Calculated band gaps of crystals of space group R3m

The 6 crystals of space group R3m below are listed with their band gaps, computed by LDA (VWN) in FLEUR MaX-R8.1. The atomic positions and cell shapes come from an earlier relaxation with PBEsol. The column of mean atomic mass is obtained directly from the composition.

```
crystal   band gap (eV)  mean atomic mass (u)
BiAs               0.00                   142
GaInBi2            0.00                   151
Tl3AsSe3           0.28                   132
ZrSiC2             0.93                    36
HfSiC2             1.17                    58
TiSiC2             1.20                    25
```

A higher mean atomic mass mostly goes with a smaller band gap in these crystals. An exception is HfSiC2: its mean atomic mass is higher than that of ZrSiC2 (58 u against 36 u), yet its band gap is larger (1.17 eV against 0.93 eV). Mean band gap: 1.10 eV for the 3 crystals that contain carbon, 0.09 eV for the rest.